Table of band gap, electron affinity and ionisation energy for films that contain indium

This table holds calculated band gap, electron affinity and ionisation energy for 11 films that contain indium. The method was LDA, run in GPAW.

| crystal | crystal structure | film | band gap (eV) | electron affinity (eV) | ionisation energy (eV) |
|---|---|---|---|---|---|
| Sc2AlIn3N6(010) | C2/m | 9.5 Å | 0.641 | 3.689 | 4.330 |
| ScInN2(110) | P4/mmm | 9.0 Å | 0.165 | 3.925 | 4.090 |
| In5Bi2Sb3(110) | – | 11 Å, Bi at the surface | 0.410 | 3.972 | 4.382 |
| GaInSb2(100) | Pmn2_1 | 8.8 Å | 0.936 | 4.053 | 4.988 |
| GaInSbAs(11-20) | P3m1 | 4.3 Å | 1.341 | 4.060 | 5.402 |
| InSb(110) | zinc blende | 9.1 Å | 0.683 | 4.066 | 4.749 |
| InBAs2(11-20) | R3m | 5.7 Å | 0.403 | 4.088 | 4.491 |
| InP(110) | – | 12 Å, P at the surface | 1.025 | 4.300 | 5.325 |
| InAlN2(110) | I-42d | 9.9 Å | 1.087 | 4.504 | 5.591 |
| AgInTe2(110) | I-42d | 6.7 Å | 0.669 | 4.708 | 5.376 |
| In3As2P(010) | Imm2 | 6.3 Å | 0.371 | 4.829 | 5.199 |

In most pairs of crystals, the one with the higher ionisation energy also has the larger band gap. Check In3As2P(010) and Sc2AlIn3N6(010) for yourself. In3As2P(010) has the higher ionisation energy (5.199 eV, against 4.330 eV for Sc2AlIn3N6(010)), yet its band gap (0.371 eV) is smaller than that of Sc2AlIn3N6(010) (0.641 eV). With 5.402 eV and 5.376 eV, the ionisation energy of GaInSbAs(11-20) and AgInTe2(110) is nearly the same. The band gap of GaInSbAs(11-20) is 1.341 eV, that of AgInTe2(110) is 0.669 eV. GaInSbAs(11-20) has the largest band gap in the table, at 1.341 eV. ScInN2(110) has the smallest, at 0.165 eV.